### Crystals that contain zirconium: formation energy, mean nearest-neighbour distance and density

Here are formation energy, mean nearest-neighbour distance and density for 10 crystals that contain zirconium. All values come from PBE+D3(BJ) calculations run in VASP 6.6.1.

| crystal | structure | formation energy (eV/atom) | mean nearest-neighbour distance (Å) | density (g/cm³) |
|---|---|---|---|---|
| ZrHf2Se6 | C2/m | -1.3384 | 2.667 | 7.01 |
| ZrTeSe | Pm | -1.0951 | 2.749 | 6.09 |
| ZrPtSe4 | C2/m | -0.7483 | 2.583 | 7.37 |
| ZrSeS | P3m1 | -1.5038 | 2.598 | 4.85 |
| ZrO2 | CdI2 type | -3.2421 | 2.118 | 4.84 |
| CaLi2ZrO4 | P-3m1 | -2.6116 | 2.080 | 3.35 |
| ZrW3S8 | Pmm2 | -1.0035 | 2.427 | 6.82 |
| ZrHf2TiTe8 | P2/m | -0.7978 | 2.830 | 7.60 |
| ZrHfTeSe3 | Pm | -1.2115 | 2.700 | 6.88 |
| ZrHfTi2S8 | P3m1 | -1.5167 | 2.482 | 4.33 |

- The mean nearest-neighbour distance of ZrHf2TiTe8 is largest in the table at 2.830 Å, while that of CaLi2ZrO4 is smallest at 2.080 Å.
- Roughly speaking, density follows mean nearest-neighbour distance: a larger mean nearest-neighbour distance mostly goes with a higher density.
- ZrTeSe and ZrPtSe4 don't fit this. The mean nearest-neighbour distance of ZrTeSe is larger (2.749 Å vs. 2.583 Å), but its density of 6.09 g/cm³ is lower than the 7.37 g/cm³ of ZrPtSe4.
- For ZrPtSe4 and ZrSeS the mean nearest-neighbour distance is close, 2.583 Å against 2.598 Å. The density is not: 7.37 g/cm³ against 4.85 g/cm³.